Table of maximum shift of a host atom and defect formation energy for point defects in crystals that contain platinum

The table below lists maximum shift of a host atom and defect formation energy for 14 point defects in crystals that contain platinum. All values were calculated at the PET-MAD-S 1.6 level with UPET 0.3.1.

```
crystal,crystal structure,defect,max. shift of a host atom (Å),defect formation energy (eV)
Pt2Si3,P6_3/mmc,"Pt interstitial, cell of 31 atoms",0.989,0.467
CaScPt4,F-43m,"Sc-on-Ca antisite, cell of 24 atoms",0.342,-0.616
PdPt3Si2,Amm2,"Si-on-Pd antisite (site 1 of 2), cell of 36 atoms",0.337,1.948
Pt2SnSe3S3,–,"S vacancy (site 3 of 3), sheet, cell of 26 atoms",0.254,1.887
LiMg2Pt,R-3m,"Mg-on-Pt antisite, +2% biaxial strain in the (111) plane, cell of 32 atoms",0.181,2.935
LiPtF6,R-3,"Li interstitial, cell of 33 atoms",0.170,-5.929
Pd5PtSi2Ge,Pm,"Si vacancy (next to 8 Pd and 1 Pt), cell of 26 atoms",0.167,2.388
MgPtSb,half-Heusler,"Pt vacancy, cell of 23 atoms",0.116,1.759
BaPtAs,P2_13,"As-on-Pt antisite, cell of 24 atoms",0.106,1.009
In7Pt3,Im-3m,"Pt interstitial, cell of 41 atoms",0.089,2.100
Pt,fcc,"B interstitial, cell of 28 atoms",0.086,-0.725
Cu4Pt,Immm,"Pt-on-Cu antisite (next to 8 Cu and 4 Pt), cell of 35 atoms",0.067,0.302
Sr4AuPt3As4,Pmm2,"Pt vacancy (site 2 of 3), cell of 23 atoms",0.060,1.010
Pd4Pt,R-3m,"Pd vacancy (next to 12 Pd), cell of 34 atoms",0.056,1.520
```

The Mg-on-Pt antisite in LiMg2Pt has the highest defect formation energy in this set (2.935 eV). The lowest value is that of the Li interstitial in LiPtF6 (-5.929 eV). Sorting the crystals by defect formation energy gives no systematic ordering of the maximum shift of a host atom.

All defects are treated as neutral, with energies for atoms exchanged with the pure elements.